Band gaps for crystals that contain selenium

For 8 crystals that contain selenium I ran AM05 calculations in ABINIT. The table shows the resulting band gaps. For the structures I used r2SCAN relaxations done in advance, with a different method from the one used here. The mean atomic mass in the table is taken from the formula and is not a calculation result.

| crystal | mean atomic mass (u) | band gap (eV) |
|---|---|---|
| ZnSe (rock salt) | 72 | 0.00 |
| Pt5Se4 (P2_1/c) | 143 | 0.00 |
| Ge3Te2Se (P-3m1) | 92 | 0.27 |
| Zn7SeS6 (Imm2) | 52 | 1.81 |
| MgZn2SeS2 (I-4m2) | 50 | 2.01 |
| Zn2BeSeS2 (I-4m2) | 47 | 2.34 |
| MgSe (zinc blende) | 52 | 2.66 |
| Mg3BeSe4 (P-43m) | 50 | 2.72 |

I see a tendency for a larger band gap to come with a lower mean atomic mass, with a few entries that don't follow it. One case that doesn't fit is MgSe compared with MgZn2SeS2. The band gap of MgSe is 2.66 eV and that of MgZn2SeS2 is 2.01 eV, but the mean atomic mass of MgSe (52 u) is higher than the 50 u of MgZn2SeS2.